The data cover 9 crystals that contain aluminium. For each one the table gives the volume per atom and formation energy. We calculated them with RPBE, using SIESTA 5.4.2.

| crystal | structure | volume per atom (Å³) | formation energy (eV/atom) |
|---|---|---|---|
| Al5AgTe8 | F-43m | 29.755 | -0.3799 |
| TiTaAl9Mo | Fmm2 | 15.754 | -0.3503 |
| Al11In | Amm2 | 17.503 | 0.0694 |
| Al5AgS8 | F-43m | 19.392 | -0.9991 |
| Ta3Al3C5 | Cm | 11.551 | -0.1499 |
| Al2Co | Fddd | 14.115 | -0.3949 |
| Ta3Al2SiC5 | P1 | 11.343 | -0.0070 |
| AlN | WC type | 9.172 | -0.5967 |
| SrAl2Si2 | P-3m1 | 23.185 | -0.3310 |

The largest volume per atom belongs to Al5AgTe8 (29.755 Å³). The smallest volume per atom belongs to AlN (9.172 Å³). In this table, the formation energy says little about the volume per atom. Mean volume per atom: 12.883 Å³ for the 3 crystals that contain tantalum, 18.854 Å³ for the others.